# Electron affinity, minimum direct gap and ionisation energy computed for films that contain nitrogen

Calculations with PBE in Quantum ESPRESSO 7.5 were carried out for 7 films that contain nitrogen, and the resulting electron affinity, minimum direct gap and ionisation energy are tabulated below. The calculations were based on structures previously relaxed with PBEsol.

\begin{tabular}{lrrrrr}
\hline
crystal & crystal structure & film & electron affinity (eV) & minimum direct gap (eV) & ionisation energy (eV) \\
\hline
InN(110) & zinc blende & 10.6 Å & 4.8 & 0.46 & 5.2 \\
AlIn2N3(010) & Imm2 & 20.3 Å & 4.5 & 0.64 & 5.1 \\
ScAlIn2N4(110) & – & 9 Å, Al at the surface & 4.1 & 0.89 & 4.3 \\
YSc4N5(110) & C2/m & 9.1 Å & 2.8 & 0.90 & 3.4 \\
InAlN2(11-20) & R3m & 9.9 Å & 4.3 & 1.04 & 5.2 \\
GaAlN2(110) & P4/mmm & 6.2 Å & 3.8 & 1.39 & 4.3 \\
BN(11-20) & wurtzite & 8.9 Å & 2.8 & 4.28 & 6.6 \\
\hline
\end{tabular}

The largest minimum direct gap in the table is found for BN(11-20) (4.28 eV), the smallest for InN(110) (0.46 eV). Crystals with a larger minimum direct gap tend to have a smaller electron affinity. This does not hold for GaAlN2(110) and YSc4N5(110). The minimum direct gap of GaAlN2(110) is larger, 1.39 eV against 0.90 eV, while its electron affinity is larger, 3.8 eV against 2.8 eV.